## Computed density of states near the Fermi level, work function and surface energy of films that contain palladium

PBEsol calculations in GPAW 26.7.0 gave the density of states near the Fermi level, work function and surface energy listed here for 14 films that contain palladium.

| crystal | crystal structure | film | DOS within 0.2 eV of the Fermi level (states/eV per atom) | work function (eV) | surface energy (J/m²) |
|---|---|---|---|---|---|
| Pd2SiGe(010) | P2_1/m | 5.2 Å | 0.42 | 4.603 | 1.4 |
| GaPd2(001) | Pnma | 11.7 Å | 0.41 | 4.581 | 1.7 |
| PdPtSi(100) | C2/m | 6.5 Å | 0.27 | 4.702 | 1.3 |
| PdPtTe2(11-20) | P-3m1 | 10.5 Å | 0.59 | 4.662 | 0.6 |
| SrFePdGe2(100) | I-4m2 | 8.5 Å | 0.64 | 3.879 | 1.2 |
| PdPtSiGe(010) | P2_1/m | 3.6 Å | 0.66 | 4.769 | 1.2 |
| FeCoPd(110) | I4mm | 9.7 Å | 1.06 | 4.797 | 2.2 |
| Pd5PtGe3(010) | Amm2 | 17.3 Å | 0.27 | 4.773 | 1.5 |
| Pd8Mo(110) | I4/mmm | 17.4 Å | 0.92 | 4.954 | 1.8 |
| LiInAgPd(110) | F-43m | 4.5 Å | 0.31 | 4.137 | 1.0 |
| LiPd2Bi(110) | Heusler | 9.1 Å | 0.46 | 4.047 | 0.7 |
| NiPd(10-10) | R-3m | 4.6 Å | 1.68 | 5.032 | 2.0 |
| Pd4Se(001) | P-42_1c | 11.3 Å | 0.64 | 4.818 | 1.4 |
| Pd2Pt3(001) | C2/m | 4.4 Å | 1.97 | 5.071 | 2.1 |

Of the crystals listed, Pd2Pt3(001) had the largest work function, 5.071 eV, and SrFePdGe2(100) the smallest work function, 3.879 eV. On the whole, a higher surface energy went with a larger work function in this table. GaPd2(001) and PdPtSiGe(010) did not fit the tendency. GaPd2(001) had the higher surface energy, 1.7 J/m² against 1.2 J/m², and still the smaller work function, 4.581 eV against 4.769 eV.